### Calculated lattice thermal conductivity at 300 K and volume per atom for crystals that contain boron

Calculations with PET-OMAD-S in UPET 0.3.1 provide the lattice thermal conductivity at 300 K and volume per atom of the 11 crystals that contain boron compiled below.

| crystal | structure | lattice thermal conductivity at 300 K (W/(m K)) | volume per atom (Å³) |
|---|---|---|---|
| BN | zinc blende | 833.92 | 5.9 |
| B8PN7 | P3m1 | 180.20 | 6.6 |
| B3SbAsP | Imm2 | 153.55 | 14.2 |
| B2PN | Pmc2_1 | 110.39 | 8.6 |
| AlBN2 | P-4m2 | 109.81 | 8.1 |
| B4Sb3As | I-42m | 108.49 | 16.7 |
| AlBP2 | P3m1 | 56.45 | 15.7 |
| Al2BAs3 | Imm2 | 53.25 | 19.5 |
| GaB2As3 | P3m1 | 50.35 | 16.4 |
| AlBAs2 | P3m1 | 47.89 | 18.1 |
| KBe2BO3F2 | R32 | 2.71 | 11.9 |

For the majority of entries, a higher lattice thermal conductivity at 300 K is accompanied by a smaller volume per atom. B4Sb3As and KBe2BO3F2 run counter to this trend. The lattice thermal conductivity at 300 K is 108.49 W/(m K) for B4Sb3As and 2.71 W/(m K) for KBe2BO3F2, whereas the volume per atom is 16.7 Å³ and 11.9 Å³, so that the volume per atom of B4Sb3As is larger despite its higher lattice thermal conductivity at 300 K. For the 4 crystals that contain nitrogen, the lattice thermal conductivity at 300 K averages 308.58 W/(m K). The other crystals average 67.53 W/(m K). The lattice thermal conductivity at 300 K of BN, 833.92 W/(m K), is the highest lattice thermal conductivity at 300 K in the set. At the other end lies KBe2BO3F2, with 2.71 W/(m K).